The table below lists the band gaps of 14 crystals of two elements, calculated with HSE06 in VASP 6.6.1. The crystal structures used here had been relaxed beforehand with PBEsol. The mean atomic mass column needs no calculation, since it is fixed by the formula of each crystal.

| crystal | mean atomic mass (u) | band gap (eV) |
|---|---|---|
| RuS2 (Pnnm) | 55.06 | 1.66 |
| Sn3Sb4 (P6_3/m) | 120.45 | 0.00 |
| CsH (CsCl type) | 66.96 | 3.62 |
| CsI (CsCl type) | 129.91 | 5.03 |
| ZrS (rock salt) | 61.64 | 0.00 |
| PdS (P4_2/mmc) | 69.24 | 1.07 |
| AgI (rock salt) | 117.39 | 1.63 |
| TiO2 (Pnma) | 26.62 | 4.78 |
| PdSe2 (Pa-3) | 88.12 | 0.00 |
| Al2S3 (Cc) | 30.03 | 4.00 |
| Si3Ge (Pmm2) | 39.22 | 1.04 |
| NiTe (NiAs type) | 93.15 | 0.00 |
| Fe2N (P-31m) | 41.90 | 0.00 |
| BN (WC type) | 12.41 | 0.00 |

No clear relation between mean atomic mass and band gap shows up in this table.